**Crystals of two elements compared by volume per atom, formation energy and maximum zone-centre phonon frequency without LO shift**

The table lists volume per atom, formation energy and maximum zone-centre phonon frequency without LO shift for 14 crystals of two elements. All values were calculated with PET-OMat-S+D3(BJ) in UPET 0.3.1.

```
crystal            volume per atom (Å³)  formation energy (eV/atom)  max. phonon at Γ, no LO shift (cm⁻¹)
BP (wurtzite)                      11.4                       -0.45                                   819
Sn3N4 (P31c)                       17.0                        0.16                                   750
AlN (wurtzite)                     10.4                       -1.56                                   722
AlN (zinc blende)                  10.4                       -1.54                                   655
SiS2 (I-42d)                       21.3                       -0.75                                   542
ZnS (P6_3mc)                       19.5                       -0.87                                   344
CdS (wurtzite)                     25.2                       -0.69                                   296
InS (P6_3/mmc)                     26.3                       -0.60                                   296
As2Se3 (C2/m)                      23.2                       -0.13                                   246
GaSb (wurtzite)                    28.8                       -0.08                                   221
BaSe3 (C2/m)                       28.8                       -1.06                                   174
Sb2Te3 (Pnma)                      31.8                       -0.09                                   167
Tl2Te5 (I4/m)                      33.7                       -0.02                                   150
KBr (rock salt)                    35.4                       -2.01                                   116
```

Mean volume per atom: 12.6 Å³ for the 3 crystals that contain nitrogen, 25.9 Å³ for all others. The volume per atom and the maximum zone-centre phonon frequency without LO shift tend to move in opposite directions. Crystals with a larger volume per atom mostly have a lower maximum zone-centre phonon frequency without LO shift. The trend fails for Sn3N4 and AlN (zinc blende). By volume per atom, Sn3N4 is ahead: 17.0 Å³ against 10.4 Å³. By maximum zone-centre phonon frequency without LO shift, the result is higher for Sn3N4: 750 cm⁻¹ against 655 cm⁻¹.